Calculated Fermi velocity, density of states near the Fermi level and maximum atomic spin moment of crystals with the Heusler structure

For 6 crystals with the Heusler structure, we calculated the Fermi velocity, density of states near the Fermi level and maximum atomic spin moment with PW91, using PySCF 2.15.1. The results are collected in the table below. Prior to these calculations, the structures were relaxed with PBE.

```
crystal  mean Fermi velocity (×10⁵ m/s)  DOS within 0.2 eV of the Fermi level (states/eV per atom)  max. spin moment of an atom (μB)
LiSmHg2                            1.36                                                        3.0                               6.1
LiNdHg2                            1.00                                                        4.0                               3.8
MnNi2Si                            4.18                                                        0.6                               3.6
MnCo2Si                            5.08                                                        0.3                               3.3
LiErHg2                            6.51                                                        0.6                               3.1
MnFe2Si                            1.34                                                        1.0                               2.8
```

The highest density of states near the Fermi level in the table belongs to LiNdHg2 (4.0 states/eV per atom), and the lowest to MnCo2Si (0.3 states/eV per atom). As a rule, though not without exceptions, the crystals with the higher densities of states near the Fermi level show the lower Fermi velocities. Compared with MnFe2Si, LiSmHg2 has a higher density of states near the Fermi level (3.0 states/eV per atom versus 1.0 states/eV per atom) but a Fermi velocity that is higher (1.36 ×10⁵ m/s versus 1.34 ×10⁵ m/s), contrary to the general tendency. Taking only the 3 crystals that contain silicon, the mean density of states near the Fermi level comes to 0.6 states/eV per atom. Over all other entries it is 2.5 states/eV per atom.